The following table gives the basal-plane product of resistivity and mean free path and mean nearest-neighbour distance of 8 crystals of space group I4mm, as calculated with PBE in VASP 6.6.1.

| crystal | basal-plane product of resistivity and mean free path (×10⁻¹⁶ Ω m²) | mean nearest-neighbour distance (Å) |
|---|---|---|
| TaNbMo | 5.81 | 2.79 |
| HfTi2CN2 | 7.96 | 2.12 |
| SnP | 8.98 | 2.64 |
| SnAs | 9.50 | 2.74 |
| SnSb | 9.80 | 2.92 |
| NiRuSi3 | 12.64 | 2.38 |
| ZrHf2C2N | 13.73 | 2.29 |
| LaIrGe3 | 25.10 | 2.61 |

The basal-plane product of resistivity and mean free path did not follow the mean nearest-neighbour distance in any recognizable way among these crystals. Of the crystals in the table, LaIrGe3 had the largest basal-plane product of resistivity and mean free path, at 25.10 ×10⁻¹⁶ Ω m², and TaNbMo the smallest, at 5.81 ×10⁻¹⁶ Ω m².